**Films that contain nitrogen: work function, mean nearest-neighbour distance and density of states near the Fermi level**

For 11 films that contain nitrogen, the work function, mean nearest-neighbour distance and density of states near the Fermi level were computed at the PBEsol level in the unnamed plane-wave code and are listed here.

```
crystal,crystal structure,film,work function (eV),mean nearest-neighbour distance (Å),DOS within 0.2 eV of the Fermi level (states/eV per atom)
ScCu2N2Cl(11-20),P-6m2,6.3 Å,4.666,1.99,0.75
WMoN2(110),Pmm2,9.1 Å,3.919,2.09,0.66
Ti3Mo3P2N4(10-10),–,"7 Å, P at the surface",5.008,2.15,0.65
Nb2N(10-10),P-31m,13.7 Å,3.877,2.11,0.63
Ta2Nb3CN4(110),I4/mmm,4.4 Å,3.414,2.16,0.56
TiW2CN2(11-20),P-6m2,8.6 Å,4.468,2.08,0.52
ZrTiVN3(11-20),P3m1,9.1 Å,3.067,2.01,0.51
Ta2W2CN3(11-20),P3m1,7.3 Å,4.649,2.10,0.44
Zr3C2N(10-10),P-31m,9.7 Å,3.311,2.21,0.44
ZrHfN2(110),P4/mmm,11.3 Å,2.360,2.22,0.32
Ba6NO3F2(010),C2/m,17.6 Å,2.070,2.62,0.26
```

- At the top of the range for density of states near the Fermi level was ScCu2N2Cl(11-20) with 0.75 states/eV per atom. At the bottom was Ba6NO3F2(010) with 0.26 states/eV per atom.
- There was a general trend in the table for the work function to be larger when the density of states near the Fermi level was higher.
- The trend did not hold for Ta2Nb3CN4(110) and Ta2W2CN3(11-20): Ta2Nb3CN4(110) had the higher density of states near the Fermi level (0.56 states/eV per atom, against 0.44 states/eV per atom for Ta2W2CN3(11-20)), but its work function, 3.414 eV, was smaller than that of Ta2W2CN3(11-20), 4.649 eV.
- The mean density of states near the Fermi level was 0.42 states/eV per atom among the 3 crystals that contain zirconium and 0.56 states/eV per atom among the rest.